Table of shear modulus, bulk modulus, volume per atom and formation energy for crystals of space group P-3m1

Listed below are 10 crystals of space group P-3m1 with their shear modulus, bulk modulus, volume per atom and formation energy. These are calculated values, obtained with PET-OMAD-S in UPET.

| crystal | shear modulus (GPa) | bulk modulus (GPa) | volume per atom (Å³) | formation energy (eV/atom) |
|---|---|---|---|---|
| Tl2PdSi2 | 10.6 | 56.38 | 21.358 | 0.148 |
| HfNb2 | 18.8 | 122.95 | 18.664 | 0.075 |
| CaPb2Bi2 | 5.4 | 33.74 | 34.550 | -0.243 |
| Ge3SeS2 | 36.2 | 69.07 | 19.820 | -0.263 |
| SrGa2H2 | 37.4 | 45.83 | 14.997 | -0.468 |
| ZrW2N3 | 90.7 | 338.03 | 10.493 | -0.621 |
| V4AsPC2 | 134.9 | 211.60 | 11.150 | -0.716 |
| HfMoN2 | 153.3 | 284.03 | 10.722 | -1.012 |
| Hf4Mo2CN5 | 131.6 | 271.62 | 10.913 | -1.192 |
| Zr3HfN4 | 147.2 | 230.26 | 11.632 | -1.932 |

The shear modulus is highest for HfMoN2 and lowest for CaPb2Bi2, at 153.3 GPa and 5.4 GPa. There is a general tendency for the formation energy to be lower where the shear modulus is higher. This does not hold for Tl2PdSi2 and CaPb2Bi2. The shear modulus of Tl2PdSi2 is higher, at 10.6 GPa against 5.4 GPa, but its formation energy is higher, at 0.148 eV/atom against -0.243 eV/atom. The mean shear modulus is 130.7 GPa for the 4 crystals that contain nitrogen, against 40.6 GPa for the rest.